# Calculated density, net spin moment per atom and mean nearest-neighbour distance of crystals that contain palladium

Each row of the table below is one of 14 crystals that contain palladium. The columns give the density, net spin moment per atom and mean nearest-neighbour distance, which we calculated with PBEsol in the unnamed plane-wave code.

```
crystal       structure  density (g/cm³)  net moment per atom (μB)  mean nearest-neighbour distance (Å)
MnPd          CsCl type            9.254                     2.226                               2.6593
Co12Pd3Ir         P-6m2           10.877                     1.342                               2.4552
Co10NiPd5            Pm           10.306                     1.270                               2.4530
MnFeNi3Pd3         Pmmm           10.039                     1.216                               2.5443
Fe3Ni4Pd3Pt2       P2/m           12.134                     1.161                               2.5564
LiMnPd2         Heusler            8.386                     1.125                               2.6044
Co3Ni3Pd4            Cm           10.546                     0.896                               2.4787
InFeAgPd          F-43m           10.048                     0.781                               2.7440
CoNiPd2Pt2         P4mm           14.811                     0.696                               2.5869
CoNi3Pd4            R3m           10.783                     0.651                               2.5429
FePd6Pt            Cmcm           12.864                     0.644                               2.6968
FePd4Pt3         I4/mmm           15.307                     0.618                               2.7347
FePdPb4            I422           12.309                     0.403                               2.9054
FePdSnPb3            C2           11.558                     0.365                               2.8699
```

When we sorted the crystals by net spin moment per atom, the mean nearest-neighbour distance mostly went the other way: where the net spin moment per atom was larger, the mean nearest-neighbour distance was usually smaller. The trend did not hold for every pair. MnPd had the larger net spin moment per atom (2.226 μB against 0.896 μB), yet its mean nearest-neighbour distance (2.6593 Å) was larger than that of Co3Ni3Pd4 (2.4787 Å). The mean net spin moment per atom was 1.522 μB for the 3 crystals that contain manganese and 0.802 μB for all the others.